## Shear modulus, elastic constant C44 and bulk modulus of crystals that contain lithium

For 13 crystals that contain lithium I calculated the shear modulus, elastic constant C44 and bulk modulus with PET-OMat-S, using UPET 0.3.1. The results are in the table.

```
crystal            structure  shear modulus (GPa)  C44 (GPa)  bulk modulus (GPa)
LiTaO3      cubic perovskite               102.61      66.95                 197
Li2TiZnO4              P-6m2                40.76      66.20                 113
Li2CuSb                F-43m                28.49      51.97                  53
LiVSe2                  R-3m                16.75      28.71                  49
LiCl               rock salt                20.50      25.89                  32
Li4WO4                  I4/m                32.91      24.40                  77
LiCrSeS                  R3m                31.73      19.88                  55
LiLa2ZnIn2             P-6m2                15.74      19.29                  40
Li3Sb               P6_3/mmc                24.19      16.04                  28
LiYTe2                  R-3m                19.08      14.94                  32
SrLi2Ga                 R-3m                 8.53      10.01                  20
LiCl                wurtzite                 9.06       9.10                  24
LiCu4S4                P-3m1                15.98       6.64                  52
```

LiTaO3 had the highest bulk modulus in the table (197 GPa), and SrLi2Ga had the lowest bulk modulus (20 GPa). Crystals with a higher shear modulus mostly had a higher bulk modulus as well.

One exception was Li3Sb: its shear modulus was higher than that of LiCu4S4 (24.19 GPa against 15.98 GPa), yet its bulk modulus was lower (28 GPa against 52 GPa). Another exception was LiCl (rock salt). Its shear modulus of 20.50 GPa was higher than the 16.75 GPa of LiVSe2, but its bulk modulus, 32 GPa, was lower than the 49 GPa of LiVSe2. I split the table into the 3 crystals that contain oxygen and the remainder. The mean bulk modulus was 129 GPa for the first group and 38 GPa for the second.